**Crystals that contain tungsten: densities of states near the Fermi level**

Calculations with LDA in GPAW gave the densities of states near the Fermi level shown here for 16 crystals that contain tungsten. Structures: relaxed with PBE+D3(BJ) prior to the calculations reported here. Mean atomic mass: obtained from the formula, not computed.

| crystal | structure | DOS within 0.2 eV of the Fermi level (states/eV per atom) | mean atomic mass (u) |
|---|---|---|---|
| VWTeS3 | P3m1 | 0.56 | 76.4 |
| VWSe2S2 | P-6m2 | 0.42 | 76.1 |
| WPI | P6_3mc | 0.23 | 113.9 |
| TiWSe3S | P3m1 | 0.23 | 83.4 |
| ReWSe4 | P-6m2 | 0.58 | 114.3 |
| ReWTe2S2 | Pm | 0.44 | 114.9 |
| WBiBr | P-6m2 | 0.85 | 157.6 |
| ReWSe2S2 | P3m1 | 0.49 | 98.7 |
| WSi2 | I4/mmm | 0.09 | 80.0 |
| NbWS4 | Cm | 0.46 | 67.5 |
| ReWS4 | Pm | 0.45 | 83.0 |
| ZrWSe4 | P2/m | 0.53 | 98.5 |
| WMoP2Br2 | P-6m2 | 0.90 | 83.6 |
| TaWS4 | P2/m | 0.50 | 82.2 |
| WAsBr | P-6m2 | 0.75 | 112.9 |
| IrWO4 | P-6m2 | 0.94 | 73.3 |

The highest density of states near the Fermi level in the table belongs to IrWO4 (0.94 states/eV per atom), the lowest density of states near the Fermi level to WSi2 (0.09 states/eV per atom). No clear relation between density of states near the Fermi level and mean atomic mass is seen in this table. Averaged over the 3 crystals that contain bromine, the density of states near the Fermi level is 0.83 states/eV per atom. Over the others it is 0.46 states/eV per atom. Calculations of this kind do not show whether all of these crystals can be made. Some exist only on paper.